### Results for crystals of space group P2_1/c that contain oxygen: formation energy and band gap

This table contains formation energy and band gap of 10 crystals of space group P2_1/c that contain oxygen. The values come from LDA calculations run in SIESTA. The mean atomic mass follows directly from the composition and is not a calculation result.

| crystal | mean atomic mass (u) | formation energy (eV/atom) | band gap (eV) |
|---|---|---|---|
| HfO2 | 70.16 | -4.032 | 3.91 |
| ZrO2 | 41.07 | -3.950 | 3.53 |
| HfTaO4 | 70.57 | -3.474 | 0.00 |
| HfNbO4 | 55.90 | -3.425 | 0.00 |
| TaMoO4 | 56.82 | -2.632 | 0.00 |
| TaNO | 70.32 | -2.520 | 1.77 |
| TaIrO4 | 72.86 | -2.293 | 0.18 |
| SiS2O6 | 20.91 | -1.846 | 5.10 |
| SiSe2O6 | 31.34 | -1.451 | 4.11 |
| ZnCdSe2O6 | 43.17 | -1.269 | 3.23 |

The mean band gap is 0.49 eV among the 4 crystals that contain tantalum and 3.31 eV among the rest. The data show a tendency for mean atomic mass to decrease as band gap increases: entries with a larger band gap mostly have a lower mean atomic mass. TaNO and HfNbO4 do not follow this tendency. TaNO has the larger band gap (1.77 eV against 0.00 eV), but its mean atomic mass is higher (70.32 u against 55.90 u). The comparison of HfO2 with ZnCdSe2O6 runs against the tendency too: band gap is 3.91 eV for HfO2 and 3.23 eV for ZnCdSe2O6, so HfO2 has the larger band gap, but mean atomic mass is 70.16 u for HfO2 and 43.17 u for ZnCdSe2O6, which makes it higher for HfO2. With LDA, calculated band gaps usually come out smaller than the measured values.